**Computed Young's modulus, mean nearest-neighbour distance and transverse speed of sound of selected crystals that contain oxygen**

For 17 crystals that contain oxygen, the Young's modulus, mean nearest-neighbour distance and transverse speed of sound were calculated with MACE 0.3.16 at the MACE-MPA-0 level and are given in the table.

```
crystal      structure  Young's modulus (GPa)  mean nearest-neighbour distance (Å)  transverse speed of sound (km/s)
NaCu3O2           R-3m                  17.89                                1.904                             1.155
KInP2O7             C2                  33.49                                1.713                             2.104
BaSr2CaSb2O       I4mm                  54.38                                2.828                             2.176
K2MgO2            Immm                  31.66                                2.291                             2.221
AlIn5Ag6O12      P-31m                  98.09                                2.100                             2.319
GdGa3O6             Cm                 109.47                                1.920                             2.574
Y2SnPbO6           R-3                 116.82                                2.184                             2.668
BaNb2O6          P-31m                  91.42                                2.102                             2.710
MgZnO2           P-6m2                 127.61                                2.018                             3.288
La2ScAlO6          R-3                 183.88                                2.043                             3.391
Ca2ZrTaO6       P4/mmm                 167.12                                2.187                             3.393
CaNbVO6            P-1                 115.76                                1.872                             3.462
Zr2HO3           Pn-3m                 194.93                                2.207                             3.526
CaTiSeO2        P4/mmm                 142.83                                2.253                             3.695
Ca2Ti2SO5         Fmm2                 117.97                                2.003                             3.722
MgHfAl2O6       P4/mmm                 296.88                                1.966                             4.436
Mg4ZnO5         I4/mmm                 247.62                                2.124                             4.939
```

A clear trend of the mean nearest-neighbour distance with the Young's modulus is not found for these crystals. Of all crystals in the table, BaSr2CaSb2O has the largest mean nearest-neighbour distance, at 2.828 Å. KInP2O7 has the smallest, at 1.713 Å. Calculations of this kind do not show whether all of these crystals can be made. Some of them exist only on paper.